## Net spin moments per atom for crystals that contain tellurium

The table gives net spin moments per atom for 16 crystals that contain tellurium, calculated with LDA in GPAW. Crystal structures were relaxed with PBE before these calculations. Mean atomic mass is not a calculated result. It follows from the formula.

```
crystal             net moment per atom (μB)  mean atomic mass (u)
Ga2CoTe4 (P-42m)                        0.00                   101
Mn2TeSe (P-6m2)                         0.00                    79
MnHgTe2 (P-4m2)                         0.00                   128
CoCu2SnTe4 (C2)                         0.00                   102
MgMnTe2 (P-4m2)                         0.00                    84
MnCd5Te4Se2 (Cm)                        0.42                   107
Fe4Te3S (I4mm)                          0.83                    80
Fe4Te3Se (Fmm2)                         0.92                    86
MnTe2 (Pa-3)                            1.05                   103
MnZnTe2 (P312)                          1.06                    94
Mn3Zn2CdTe6 (P312)                      1.09                    98
Mn3ZnCd2Te6 (P312)                      1.13                   102
MnCdTe2 (P312)                          1.16                   106
MgMnTe2 (Pmn2_1)                        1.25                    84
Mn2FeTe3 (R32)                          1.57                    91
Mn2TeSe (P3m1)                          2.45                    79
```

Knowing the net spin moment per atom of a crystal in this table says little about its mean atomic mass.